For 7 crystals of space group P3m1, the effective electron mass and band gap were calculated with optB88-vdW using SIESTA 5.4.2. The results are tabulated below. Structure relaxation had been done earlier with PBE+D3(BJ).

```
crystal    electron mass (mₑ)  band gap (eV)
AlGaSeS                 0.556            1.3
SiGeN2                  0.530            1.5
Hf2SeS3                 0.538            0.5
Ga4TeSeS2               0.139            0.3
Sn5Se3S7                0.349            0.6
Al4TeSeS2               0.579            0.5
W2TeSe3                 0.460            0.7
```

Sorting by the effective electron mass did not bring the band gap into any clear order here. Of all entries, Al4TeSeS2 gave the largest effective electron mass (0.579 mₑ) and Ga4TeSeS2 the smallest (0.139 mₑ). For SiGeN2 the effective electron mass was 0.530 mₑ and the band gap 1.5 eV. For Hf2SeS3 the effective electron mass was close, at 0.538 mₑ, but the band gap was 0.5 eV.